## Project table of hydrogen interstitials in crystals that contain oxygen with defect formation energy and maximum shift of a host atom

This table holds the defect formation energy and maximum shift of a host atom for 8 hydrogen interstitials in crystals that contain oxygen. None of it is measured: the numbers were computed with PET-OMat-S, using UPET.

```
crystal	crystal structure	defect	defect formation energy (eV)	max. shift of a host atom (Å)
MgZnCdO3	Cm	H interstitial, +1% biaxial strain in the (11-20) plane, cell of 25 atoms	1.225	0.284
Zr3HfO8	I-42m	H interstitial, cell of 25 atoms	1.791	0.560
Mg4NbAlO8	I-4	H interstitial, cell of 29 atoms	0.488	0.327
LaCuSO	P4/nmm	H interstitial, cell of 33 atoms	1.427	0.217
ZrHfGeSnO8	I-4	H interstitial, cell of 25 atoms	2.917	0.149
InAgO2	R-3m	H interstitial, cell of 29 atoms	0.326	0.651
SnSiO4	C222_1	H interstitial, cell of 25 atoms	0.446	0.606
ZrHf2TiO8	I-4	H interstitial, cell of 25 atoms	1.775	0.299
```

There is a rough trend in the table: a higher defect formation energy mostly comes with a smaller maximum shift of a host atom. For the H interstitial in Zr3HfO8 and the H interstitial in MgZnCdO3 the rule breaks down. The defect formation energy is 1.791 eV for the H interstitial in Zr3HfO8 and 1.225 eV for the H interstitial in MgZnCdO3, while the maximum shift of a host atom is 0.560 Å for the H interstitial in Zr3HfO8 and 0.284 Å for the H interstitial in MgZnCdO3, so the maximum shift of a host atom of the H interstitial in Zr3HfO8 is larger. The highest defect formation energy belongs to the H interstitial in ZrHfGeSnO8, with 2.917 eV, and the lowest defect formation energy to the H interstitial in InAgO2, with 0.326 eV. The 3 crystals that contain zirconium have a mean defect formation energy of 2.161 eV. The others average 0.782 eV.